Crystals that contain vanadium compared by formation energy, volume per atom and density of states near the Fermi level

This table covers 8 crystals that contain vanadium. The formation energy, volume per atom and density of states near the Fermi level shown for each were calculated with PBEsol, with VASP as the code.

| crystal | formation energy (eV/atom) | volume per atom (Å³) | DOS within 0.2 eV of the Fermi level (states/eV per atom) |
|---|---|---|---|
| V3Cu (Pm-3n) | 0.048 | 12.585 | 1.6 |
| VMoC (I-4m2) | −0.257 | 11.619 | 0.7 |
| TiVGe2 (Pmm2) | −0.367 | 14.824 | 0.6 |
| VRh3 (P6_3/mmc) | −0.409 | 13.216 | 0.6 |
| LiVNCl (P-6m2) | −0.774 | 11.709 | 0.5 |
| TiVSi2Ge2 (F222) | −0.467 | 13.956 | 0.3 |
| HfTaVN3 (P-6) | −1.310 | 10.794 | 0.3 |
| TaVWSi6 (I4mm) | −0.493 | 13.441 | 0.3 |

Broadly speaking, the crystals whose formation energy is higher are also the ones whose density of states near the Fermi level is higher. The trend does not hold for TiVSi2Ge2 and LiVNCl. The formation energy is −0.467 eV/atom for TiVSi2Ge2 and −0.774 eV/atom for LiVNCl, while the density of states near the Fermi level is 0.3 states/eV per atom for TiVSi2Ge2, which is lower than the 0.5 states/eV per atom of LiVNCl.